## Crystals of space group P4mm that contain platinum, net spin moment per atom and lattice parameter a

This entry collects net spin moment per atom and lattice parameter a of 9 crystals of space group P4mm that contain platinum. We calculated everything with r2SCAN, using VASP 6.6.1.

```json
[
  {"crystal": "MnFeNi9Pt", "net moment per atom (μB)": 1.1, "a (Å)": 3.569},
  {"crystal": "CoNi4Pd2Pt", "net moment per atom (μB)": 0.8, "a (Å)": 3.760},
  {"crystal": "FeCoNiPt", "net moment per atom (μB)": 1.6, "a (Å)": 3.078},
  {"crystal": "Fe3NiPdPt", "net moment per atom (μB)": 1.8, "a (Å)": 3.119},
  {"crystal": "FeNi4Pd2Pt", "net moment per atom (μB)": 0.9, "a (Å)": 3.726},
  {"crystal": "TiFeNiPt", "net moment per atom (μB)": 0.7, "a (Å)": 3.207},
  {"crystal": "MnFePdPt", "net moment per atom (μB)": 2.0, "a (Å)": 3.160},
  {"crystal": "MnNi9PdPt", "net moment per atom (μB)": 0.9, "a (Å)": 3.590},
  {"crystal": "Fe3CoNiPt", "net moment per atom (μB)": 2.0, "a (Å)": 3.002}
]
```

- In most cases the crystal with the larger lattice parameter a has the smaller net spin moment per atom.
- Not every pair follows it. For FeNi4Pd2Pt the lattice parameter a is 3.726 Å and for TiFeNiPt it is 3.207 Å, but the net spin moment per atom of FeNi4Pd2Pt (0.9 μB) is larger than that of TiFeNiPt (0.7 μB).
- MnFePdPt and FeCoNiPt are another exception: MnFePdPt has the larger lattice parameter a (3.160 Å against 3.078 Å), yet its net spin moment per atom is larger than that of FeCoNiPt (2.0 μB against 1.6 μB).